Calculations with PBEsol in GPAW give the maximum atomic spin moment, work function and density of states near the Fermi level of the 10 films with (10-10) faces shown in the table. The crystal structures were relaxed beforehand with PBE.

```
crystal          crystal structure                     film  max. spin moment of an atom (μB)  work function (eV)  DOS within 0.2 eV of the Fermi level (states/eV per atom)
CoCu(10-10)              NiAs type                    6.5 Å                               1.7               4.211                                                        1.1
AlCo(10-10)                   R-3m                    3.9 Å                               1.4               4.110                                                        1.0
Co4Rh(10-10)                     –  11 Å, Rh at the surface                               1.8               4.967                                                        1.0
FePt(10-10)                   R-3m                    6.3 Å                               3.1               5.043                                                        1.0
Co(10-10)                        –  11 Å, Co at the surface                               1.8               4.844                                                        0.9
Ta4V2C3(10-10)                   –    8 Å, V at the surface                               1.2               3.438                                                        0.7
MnBi(10-10)              NiAs type                   11.2 Å                               3.6               4.306                                                        0.5
Mn3Bi2P(10-10)                   –   11 Å, P at the surface                               3.6               4.654                                                        0.5
Mn3Bi2As(10-10)                  –  11 Å, As at the surface                               3.6               4.609                                                        0.5
MnSb(10-10)              NiAs type                    3.5 Å                               3.4               4.477                                                        0.5
```

Crystals with a higher density of states near the Fermi level tend to have a smaller maximum atomic spin moment. An exception: Co4Rh(10-10) has a higher density of states near the Fermi level than Ta4V2C3(10-10) (1.0 states/eV per atom and 0.7 states/eV per atom), but the maximum atomic spin moment of Co4Rh(10-10), 1.8 μB, is larger than that of Ta4V2C3(10-10), 1.2 μB.